**Formation energy and volume per atom of crystals that contain iridium**

Listed here are 7 crystals that contain iridium with their formation energy and volume per atom, as calculated with MS0 in VASP. The mean atomic mass in the table is not a result of the calculations. It follows directly from the formula.

```
crystal     structure  formation energy (eV/atom)  mean atomic mass (u)  volume per atom (Å³)
GaIr             R-3m                     -0.2652                   131                13.976
Al2CuIr          Cmme                     -0.7236                    77                13.184
HfIrAs   half-Heusler                     -0.9597                   149                18.459
GaIr        CsCl type                     -0.3978                   131                13.525
GaIr             Pnma                     -0.2896                   131                14.484
ZrIrAs   half-Heusler                     -1.0173                   119                18.838
TiIrAs   half-Heusler                     -0.9269                   105                16.951
```

The volume per atom ranges from 13.184 Å³ for Al2CuIr to 18.838 Å³ for ZrIrAs. Where one crystal has a larger volume per atom than another, its formation energy is usually lower.

The formation energy of GaIr (R-3m) is higher than that of Al2CuIr (-0.2652 eV/atom against -0.7236 eV/atom), even though GaIr (R-3m) has the larger volume per atom (13.976 Å³ against 13.184 Å³). I compared the 3 crystals that contain arsenic with the remainder. Their mean volume per atom is 18.083 Å³, that of the others 13.792 Å³. In the series TiIrAs 16.951 Å³, ZrIrAs 18.838 Å³, HfIrAs 18.459 Å³ a single element descends its group, and the volume per atom rises at some steps and falls at others.